For 10 crystals of two elements, the table gives the mean nearest-neighbour distance, density of states near the Fermi level and net spin moment per atom as calculated with PBE in VASP.

<table>
<tr><th>crystal</th><th>structure</th><th>mean nearest-neighbour distance (Å)</th><th>DOS within 0.2 eV of the Fermi level (states/eV per atom)</th><th>net moment per atom (μB)</th></tr>
<tr><td>Fe2Ni</td><td>antifluorite</td><td>2.3759</td><td>1.15</td><td>2.16</td></tr>
<tr><td>FeCo9</td><td>P-6m2</td><td>2.4701</td><td>0.95</td><td>1.66</td></tr>
<tr><td>Co2Mo</td><td>cubic Laves</td><td>2.4750</td><td>1.58</td><td>0.59</td></tr>
<tr><td>Co4Ir</td><td>C2/m</td><td>2.4816</td><td>1.43</td><td>1.35</td></tr>
<tr><td>Ni3Pt</td><td>Pmmm</td><td>2.5081</td><td>1.59</td><td>0.59</td></tr>
<tr><td>Ni3Ag</td><td>Fm-3m</td><td>2.5421</td><td>1.48</td><td>0.37</td></tr>
<tr><td>CoCu3</td><td>Cu3Au type</td><td>2.5525</td><td>1.06</td><td>0.31</td></tr>
<tr><td>NiPd</td><td>NiAs type</td><td>2.6333</td><td>1.84</td><td>0.52</td></tr>
<tr><td>TiCu</td><td>P4/mmm</td><td>2.7229</td><td>1.33</td><td>0.46</td></tr>
<tr><td>HfMn</td><td>CsCl type</td><td>2.7412</td><td>1.19</td><td>0.36</td></tr>
</table>

The net spin moment per atom is largest for Fe2Ni and smallest for CoCu3: 2.16 μB against 0.31 μB. Where the net spin moment per atom is larger, the mean nearest-neighbour distance tends to be smaller. Compare NiPd and Ni3Ag. The net spin moment per atom of NiPd is larger, 0.52 μB against 0.37 μB, but its mean nearest-neighbour distance is larger: 2.6333 Å against 2.5421 Å.